Using PBE in Quantum ESPRESSO, we computed the density and lattice parameter a of 6 crystals of space group Fd-3m that contain carbon. The table summarizes what came out.

| crystal | density (g/cm³) | a (Å) |
|---|---|---|
| In2CO | 7.7 | 9.63 |
| HfNbC2 | 10.3 | 9.12 |
| Nb2CN | 7.9 | 8.92 |
| Zr2CN | 6.9 | 9.31 |
| Ti2C | 4.4 | 8.63 |
| Zr2CO | 6.9 | 9.34 |

Of the crystals listed, In2CO has the largest lattice parameter a (9.63 Å) and Ti2C has the smallest lattice parameter a (8.63 Å). In this table, lattice parameter a and density show no clear relation to each other.